## Computed minimum direct gap and electron affinity across films with (11-20) faces that contain arsenic

The minimum direct gap and electron affinity of 12 films with (11-20) faces that contain arsenic were computed in GPAW at the r2SCAN level and are listed here. All calculations use structures previously relaxed with PBEsol.

```
crystal              crystal structure                    film  minimum direct gap (eV)  electron affinity (eV)
Ga2InAs2P(11-20)                  P3m1                   4.0 Å                      2.2                   3.573
Al2GaAsP2(11-20)                  P3m1                   3.9 Å                      2.5                   3.684
AlGa2AsP2(11-20)                  P3m1                   3.9 Å                      2.4                   3.685
In2SbAs(11-20)                    P3m1                   8.9 Å                      1.3                   3.844
Al2Ga4Sb3As3(11-20)                  –  8 Å, Sb at the surface                      1.2                   4.007
AlGa2As3(11-20)                      –  8 Å, As at the surface                      1.7                   4.053
Ga3AsP2(11-20)                    P3m1                   7.8 Å                      1.8                   4.086
GaAlAs2(11-20)                     R3m                   8.0 Å                      1.8                   4.106
AlGaAsN(11-20)                    P3m1                   5.4 Å                      1.1                   4.453
GaAs(11-20)                   wurtzite                   6.0 Å                      1.6                   4.464
Al2AsP(11-20)                      R3m                   9.9 Å                      1.5                   4.615
Al3As2P(11-20)                    P3m1                   5.9 Å                      0.7                   5.103
```

Where the electron affinity is larger, the minimum direct gap is usually smaller. Compare GaAlAs2(11-20) with In2SbAs(11-20): the electron affinity is 4.106 eV against 3.844 eV, while the minimum direct gap is 1.8 eV against 1.3 eV, so GaAlAs2(11-20) has the larger minimum direct gap despite the larger electron affinity. Of the crystals listed, 9 contain gallium. Their mean minimum direct gap is 1.8 eV, while that of the others is 1.2 eV. The minimum direct gap ranges from 0.7 eV for Al3As2P(11-20) to 2.5 eV for Al2GaAsP2(11-20).